For 8 crystals of space group P3m1 that contain selenium, the table lists the lattice parameter a, Poisson's ratio and elastic constant C12 as computed with PET-MAD-S 1.6+D3(BJ). I ran all calculations in UPET 0.3.1.

```
crystal      a (Å)  Poisson's ratio  C12 (GPa)
Zn2Cd3HgSe6  4.192           0.3523         41
GaIn7TeSe7   4.022           0.2689         23
Ga3In5Se6S2  3.879           0.2676         26
Ga3InSe4     3.816           0.2570         26
TiSnSe4      3.691           0.2666         33
Sn3SeS5      3.688           0.2623         43
TiSnSe3S     3.665           0.2508         32
Mo4Te3Se5    3.399           0.2101         23
```

At the upper end of the lattice parameter a values lies Zn2Cd3HgSe6 with 4.192 Å. At the lower end lies Mo4Te3Se5 with 3.399 Å. In general, the Poisson's ratio is higher where the lattice parameter a is larger, although the trend is not strict. Compare Ga3InSe4 and TiSnSe4. The lattice parameter a of Ga3InSe4 is larger (3.816 Å against 3.691 Å), but its Poisson's ratio is lower (0.2570 against 0.2666), contrary to the tendency.